Calculated data: band gap and formation energy of 7 crystals of space group Cm. Method: PBEsol. Program: Quantum ESPRESSO 7.5. Unlike the other columns, the mean atomic mass is derived from the formula.

| crystal | band gap (eV) | mean atomic mass (u) | formation energy (eV/atom) |
|---|---|---|---|
| ZrGe3O8 | 2.39 | 36.4 | −2.08 |
| Al3Ga3InP7 | 1.37 | 44.4 | −0.44 |
| ScGa2In3P6 | 0.94 | 59.6 | −0.35 |
| Y2Tl2Te3S | 0.77 | 125.2 | −1.14 |
| YSc5GaN7 | 0.23 | 34.4 | −1.74 |
| Fe3Co3Ni4Pd2 | 0.00 | 66.0 | 0.04 |
| ZnAlRe2Mo2 | 0.00 | 109.4 | −0.04 |

There is a tendency here. Crystals with a higher formation energy usually have a smaller band gap. Al3Ga3InP7 goes against this: its formation energy is higher than that of YSc5GaN7 (−0.44 eV/atom against −1.74 eV/atom), yet its band gap is larger (1.37 eV against 0.23 eV).